### Effective hole mass and minimum direct gap across crystals that contain hafnium

I calculated the effective hole mass and minimum direct gap for 9 crystals that contain hafnium with GLLB-SC, using GPAW, and put the results in the table below. The structures themselves come from an earlier relaxation with r2SCAN, not with the method used here. The mean atomic mass column comes straight from the formula, not from the calculations.

\begin{tabular}{lrrrr}
\hline
crystal & structure & hole mass (mₑ) & minimum direct gap (eV) & mean atomic mass (u) \\
\hline
HfSi2GeO8 & P3m1 & 2.645 & 7.39 & 36 \\
HfTi3O8 & Cmmm & 2.348 & 4.09 & 38 \\
HfSn3O8 & Cmmm & 1.962 & 4.23 & 55 \\
Hf2Ti2SeS7 & Cm & 0.722 & 0.60 & 63 \\
ZrHfSn2S8 & C2/m & 0.792 & 1.33 & 64 \\
HfZnN2 & R-3m & 0.640 & 4.13 & 68 \\
Hf2SnPbO6 & Amm2 & 0.715 & 4.22 & 78 \\
ZrHfPb2O6 & R3m & 0.972 & 5.30 & 78 \\
HfAl2Ru & F-43m & 0.495 & 0.56 & 83 \\
\hline
\end{tabular}

As a rule, a higher mean atomic mass goes along with a smaller effective hole mass in this table, though it doesn't hold for every pair. A case that breaks the pattern is ZrHfPb2O6. Its mean atomic mass is higher than that of Hf2Ti2SeS7 (78 u vs. 63 u), and still its effective hole mass is larger, 0.972 mₑ against 0.722 mₑ for Hf2Ti2SeS7.